Below are band gap and effective hole mass of 9 crystals that contain arsenic. None of the values is measured. They were computed in VASP with PBE. These calculations start from structures relaxed with PBEsol. Mean atomic mass is derived from the formula. It is not an output of the calculations.

| crystal | structure | mean atomic mass (u) | band gap (eV) | hole mass (mₑ) |
|---|---|---|---|---|
| LiAsP3HO10 | C2 | 21 | 4.52 | 1.22 |
| Al5As2P3 | Imm2 | 38 | 1.44 | 0.31 |
| Al6SbAs2P3 | C2 | 44 | 0.98 | 0.29 |
| Al3As2P | Cc | 44 | 1.47 | 0.28 |
| Al4In2As3P3 | P3m1 | 55 | 0.98 | 0.25 |
| Al4SbAs2P | Cm | 51 | 0.89 | 0.25 |
| AlGa7As5P3 | Cm | 61 | 0.97 | 0.15 |
| In6AsP5 | P3m1 | 77 | 0.36 | 0.11 |
| Al3GaIn4As8 | I-4m2 | 76 | 0.44 | 0.09 |

Sorting by band gap roughly reverses the order by mean atomic mass. The crystals with a larger band gap mostly show a lower mean atomic mass. Al3As2P goes against this trend. Its band gap is larger than that of Al5As2P3, 1.47 eV against 1.44 eV. Yet its mean atomic mass is higher, 44 u against 38 u. LiAsP3HO10 has the largest band gap in the table: 4.52 eV. In6AsP5 has the smallest: 0.36 eV. Mean band gap: 0.59 eV for the 3 crystals that contain indium, 1.71 eV for all others. Measured band gaps are usually larger than those from PBE.